Here you find calculated formation energy and effective hole mass for 9 crystals that contain germanium. The method is PBE, and the program is CP2K.

| crystal | formation energy (eV/atom) | hole mass (mₑ) |
|---|---|---|
| Ge3SnSe2S2 (Imm2) | -0.270 | 0.140 |
| SiGeS4 (I-4) | -0.483 | 1.247 |
| TiGe2SnO6 (P4/mmm) | -1.417 | 1.468 |
| TiGe2SnO6 (Amm2) | -1.634 | 0.904 |
| TiZn2GeO6 (R3) | -1.880 | 2.824 |
| HfGe2SnO8 (Cmmm) | -1.940 | 1.627 |
| Hf3Si2Ge2SnO16 (Pmm2) | -2.428 | 1.637 |
| HfSi2GeO8 (R3m) | -2.515 | 1.778 |
| Zr3GeO8 (I-42m) | -2.959 | 1.952 |

Crystals with a larger effective hole mass tend to have a lower formation energy. Compare TiZn2GeO6 (effective hole mass 2.824 mₑ, formation energy -1.880 eV/atom) with Hf3Si2Ge2SnO16 (effective hole mass 1.637 mₑ, formation energy -2.428 eV/atom). TiZn2GeO6 has the larger effective hole mass, yet the higher formation energy. Of all crystals in the table, Ge3SnSe2S2 has the highest formation energy (-0.270 eV/atom). Zr3GeO8 has the lowest formation energy (-2.959 eV/atom).